# Cadmium-doped crystals: maximum gap near the Fermi level and substitution energy

This file covers 8 cadmium-doped crystals. Their maximum gap near the Fermi level and substitution energy are results of calculations with r2SCAN in the unnamed plane-wave code, not measured values.

```
crystal,crystal structure,defect,max. gap near the Fermi level (eV),substitution energy (eV)
Cu3PSe4,Pmn2_1,"Cd-doped, cell of 32 atoms",0.22,0.14
GaInHgTe4,I-4,"Cd-doped, cell of 35 atoms",1.07,0.76
In3AgP2Se2,P-4m2,"Cd-doped, cell of 32 atoms",0.56,0.86
GaIn3AsP3,Cm,"Cd-doped, cell of 32 atoms",0.79,1.07
ZnAlGaSe4,I-4,"Cd-doped, cell of 35 atoms",2.45,1.46
Al3Ga4As7,R3m,"Cd-doped, cell of 42 atoms",0.99,1.65
Ba2In2O5,Ima2,"Cd-doped, cell of 36 atoms",1.43,2.68
Li2O,Pnma,"Cd-doped, cell of 48 atoms",3.18,4.96
```

- Cd-doped Li2O shows the largest maximum gap near the Fermi level in the set, 3.18 eV, while Cd-doped Cu3PSe4 shows the smallest, 0.22 eV.
- A larger maximum gap near the Fermi level goes, for most of the crystals, with a higher substitution energy.
- The tendency does not hold for Cd-doped GaInHgTe4 and Cd-doped GaIn3AsP3. Although the maximum gap near the Fermi level of Cd-doped GaInHgTe4 is larger (1.07 eV compared with 0.79 eV), its substitution energy, 0.76 eV, is lower than that of Cd-doped GaIn3AsP3, 1.07 eV.
- Of the crystals listed, 3 contain phosphorus. Their mean maximum gap near the Fermi level is 0.52 eV, against 1.82 eV for the remainder.

Each defect is neutral. The reference for its energy is the exchange of atoms with the pure elements.